Table of elastic constant C33 and shear modulus for crystals of space group P3m1

The following table contains the elastic constant C33 and shear modulus of 11 crystals of space group P3m1. None of the values are measured. They were obtained from calculations with PBEsol in the unnamed code.

| crystal | C33 (GPa) | shear modulus (GPa) |
|---|---|---|
| MgZnHgO3 | 225.2 | 26 |
| ZnHgS2 | 126.2 | 22 |
| Ge3C | 229.3 | 48 |
| In6AsP5 | 121.1 | 31 |
| MgHfN2 | 362.3 | 66 |
| Ag2RhIr | 296.1 | 73 |
| AlGa3P2N2 | 255.9 | 53 |
| Si4GeC | 248.2 | 51 |
| MgZn3TeS3 | 113.5 | 26 |
| AlGa2InSb4 | 98.3 | 25 |
| Ge2Sn3C | 137.3 | 33 |

As a rule, though not without exceptions, the crystals whose elastic constant C33 is higher are also those whose shear modulus is higher. The comparison of ZnHgS2 with MgZn3TeS3 runs against this pattern. Although ZnHgS2 has a higher elastic constant C33 (126.2 GPa versus 113.5 GPa), its shear modulus of 22 GPa is lower than that of MgZn3TeS3 (26 GPa). In this set, Ag2RhIr stands at the top in shear modulus, with 73 GPa, and ZnHgS2 at the bottom, with 22 GPa. The 3 crystals that contain zinc have a mean shear modulus of 25 GPa, compared with 48 GPa for the others. Calculations of this kind do not show whether all of these crystals can be made, and some of them exist only on paper.